**Worked example: band gap, density and volume per atom of crystals of three elements**

Consider 18 crystals of three elements. For each of them, band gap, density and volume per atom were calculated with rVV10, using the unnamed code, and the results are collected in the table.

```
crystal           band gap (eV)  density (g/cm³)  volume per atom (Å³)
W2Te3Se (P-6m2)           0.289            9.103                 25.22
Cd3HgO4 (P2/m)            0.000            8.902                 14.03
Au5HCl4 (I4/mmm)          0.000            7.691                 24.35
WMo3Se8 (P-6m2)           0.789            7.150                 21.35
ZnPbO2 (Pmma)             0.686            6.926                 18.26
Ti2WSe6 (C2/m)            0.000            6.327                 21.97
CdSn3O4 (P4mm)            0.582            5.941                 18.61
ZrSn3Se8 (P-3m1)          0.248            5.563                 26.84
CdGe2I6 (P-3m1)           1.766            5.135                 36.62
Al4BiSb3 (I4mm)           0.000            4.952                 28.60
BaSnBr4 (P4/nmm)          2.430            4.809                 33.13
AlAuCl4 (R-3m)            0.000            4.554                 22.23
Mn2SeS (P4mm)             0.519            4.387                 20.91
GaInS2 (P6_3mc)           0.558            4.155                 24.84
MgGe2Br6 (P-3m1)          2.209            4.128                 29.01
NaInS (Pma2)              0.000            3.383                 27.79
MgMn2O8 (P-3m1)           1.488            2.877                 13.76
ScB3P4 (Amm2)             0.000            2.381                 17.55
```

Within this table, volume per atom and band gap show no clear relation.